### Density and volume per atom for a set of crystals that contain iridium

The table below lists the density and volume per atom of 10 crystals that contain iridium, calculated with PBE in the unnamed code.

```
crystal,density (g/cm³),volume per atom (Å³)
Ti4CrFe2Ir (R3m),8.31,13.677
Al4Pt2Ir (Cm),9.28,17.648
Al2CoIr (P2_1),9.48,13.354
V3Ir (Pm-3n),10.48,13.670
Ti3Ir3SiGe2 (P3),10.77,15.310
PdIrRu2Si2 (P-6m2),11.21,13.753
NiIr3Si2Ge2 (Fmm2),12.32,14.094
TiCo3Ir3Mo (Pm),14.14,13.167
Ir4C (Pm-3m),19.27,13.461
NiIr11 (P-6m2),21.02,14.302
```

If you sort the crystals by density, the volume per atom column shows no clear pattern. To get the density, divide the mean atomic mass (in u) by the volume per atom (in Å³) and multiply by 1.6605. The result is in g/cm³. Of all crystals in the table, Al4Pt2Ir has the largest volume per atom (17.648 Å³), and TiCo3Ir3Mo has the smallest volume per atom (13.167 Å³).